## Change in volume per atom and distance to the site's neighbours in point defects in crystals that contain oxygen

For 10 point defects in crystals that contain oxygen, the change in volume per atom and distance to the site's neighbours were calculated with PBEsol using the unnamed plane-wave code, and the results are collected in the following table.

| crystal | crystal structure | defect | change in volume (%) | mean distance to neighbours (Å) |
|---|---|---|---|---|
| BaTiO3 | Amm2 | Y-doped, cell of 40 atoms | -2.181 | 2.734 |
| MgZn4O5 | C2/m | Sn-doped, cell of 30 atoms | 4.821 | 2.325 |
| MgO | rock salt | 3.7% Au | 2.008 | 2.264 |
| BaTa3O6 | R3m | 16.7% Hf | 0.972 | 2.186 |
| BiFeO3 | R3c | Te-doped, cell of 40 atoms | 3.536 | 2.143 |
| GeNi2O4 | spinel | Pb-doped, cell of 28 atoms | 4.630 | 2.123 |
| Bi2SeO2 | I4/mmm | 10% Ga | -0.853 | 1.900 |
| MgBi2O6 | P4_2/mnm | 12.5% As | -3.234 | 1.892 |
| ZnGeO3 | R3c | Si-doped, cell of 40 atoms | -1.448 | 1.833 |
| SiGeO4 | C2 | Ga-doped, cell of 36 atoms | 2.130 | 1.818 |

The largest change in volume per atom in the table belongs to Sn-doped MgZn4O5 (4.821 %), while MgBi2O6 with 12.5% As has the smallest (-3.234 %). The distance to the site's neighbours does not follow the change in volume per atom in any evident way here.